## Calculated volume per atom, net spin moment per atom and density for crystals that contain boron

Calculated values of volume per atom, net spin moment per atom and density for 9 crystals that contain boron follow. All runs used PBE in GPAW 26.7.0.

| crystal | volume per atom (Å³) | net moment per atom (μB) | density (g/cm³) |
|---|---|---|---|
| Ta2Co21B6 (Fm-3m) | 10.0 | 0.66 | 9.525 |
| Zr2Co21B6 (Fm-3m) | 10.2 | 0.69 | 8.330 |
| Co2B (I4/mcm) | 8.7 | 0.69 | 8.142 |
| Ti2Co21B6 (Fm-3m) | 9.9 | 0.68 | 8.089 |
| GaFe2B2 (Cmmm) | 9.4 | 0.55 | 7.169 |
| Zr2FeB2 (P4/mbm) | 12.7 | 0.06 | 6.817 |
| MnB (Pnma) | 8.4 | 0.92 | 6.515 |
| TiCrB (P-62m) | 11.0 | 0.25 | 5.548 |
| MgFe2B2 (I4/mmm) | 10.1 | 0.47 | 5.190 |

As a rule, a larger volume per atom goes with a smaller net spin moment per atom in this table. Compare Zr2Co21B6 and GaFe2B2: the volume per atom is 10.2 Å³ against 9.4 Å³, the net spin moment per atom 0.69 μB against 0.55 μB, so Zr2Co21B6 combines a larger volume per atom with a net spin moment per atom that is larger.